Using PBEsol in SIESTA, I worked out the density of states near the Fermi level and mean nearest-neighbour distance for 10 crystals of space group F-43m, and these calculated values make up the table below. It should be said that the mean atomic mass is taken from the formula and is not an output of the calculations.

\begin{tabular}{lrrr}
\hline
crystal & DOS within 0.2 eV of the Fermi level (states/eV per atom) & mean atomic mass (u) & mean nearest-neighbour distance (Å) \\
\hline
Ag2AuSn & 0.229 & 132.85 & 2.89 \\
Zn2AuGe & 0.447 & 100.09 & 2.76 \\
ScAlCdAu & 0.337 & 95.33 & 2.87 \\
NiCuAgSn & 0.396 & 87.20 & 2.69 \\
Li2InPt & 0.354 & 80.95 & 2.74 \\
Li2GaPt & 0.337 & 69.67 & 2.60 \\
Li2AlPt & 0.342 & 58.99 & 2.61 \\
BaPbSO6 & 1.255 & 52.51 & 1.89 \\
Li2GaRh & 0.329 & 46.63 & 2.57 \\
Li2AlPd & 0.365 & 36.82 & 2.63 \\
\hline
\end{tabular}

Looking at the mean nearest-neighbour distance, the two ends of the range are Ag2AuSn at 2.89 Å and BaPbSO6 at 1.89 Å. The data suggest that the mean atomic mass tends to increase with the mean nearest-neighbour distance, even if not every crystal follows this. Li2AlPd goes against this. Its mean nearest-neighbour distance is larger than that of Li2GaPt (2.63 Å against 2.60 Å), yet its mean atomic mass is lower (36.82 u against 69.67 u).